# Crystals of space group P-3m1: density, formation energy and mean nearest-neighbour distance

Listed: 8 crystals of space group P-3m1, with their density, formation energy and mean nearest-neighbour distance from r2SCAN calculations in the unnamed code. The mean atomic mass is not a calculated result. It follows from the formula.

| crystal | density (g/cm³) | mean atomic mass (u) | formation energy (eV/atom) | mean nearest-neighbour distance (Å) |
|---|---|---|---|---|
| KLaH2 | 3.78 | 45.0 | -0.2547 | 2.659 |
| TiMo3N4 | 8.22 | 49.0 | -0.8139 | 2.153 |
| Sr3TaNb2O9 | 6.51 | 51.6 | -3.1123 | 2.171 |
| Zr2TiO6 | 5.79 | 36.3 | -3.4562 | 2.114 |
| CoCu2Pd3Sn6 | 8.86 | 101.5 | -0.2188 | 2.632 |
| Ti3Mo3P4C2 | 6.01 | 48.3 | -0.6933 | 2.347 |
| Ni5CuSn6 | 8.59 | 89.1 | -0.1742 | 2.557 |
| Cr6GeSn | 8.01 | 62.9 | 0.3948 | 2.461 |

The formation energy is highest for Cr6GeSn (0.3948 eV/atom) and lowest for Zr2TiO6 (-3.4562 eV/atom). Mean nearest-neighbour distance and formation energy mostly rise together: a larger mean nearest-neighbour distance usually means a higher formation energy. KLaH2 and Cr6GeSn go against this. KLaH2 has the larger mean nearest-neighbour distance (2.659 Å against 2.461 Å), yet its formation energy is lower: -0.2547 eV/atom against 0.3948 eV/atom. TiMo3N4 and Sr3TaNb2O9 have nearly the same mean nearest-neighbour distance (2.153 Å and 2.171 Å) but clearly different formation energies: -0.8139 eV/atom and -3.1123 eV/atom.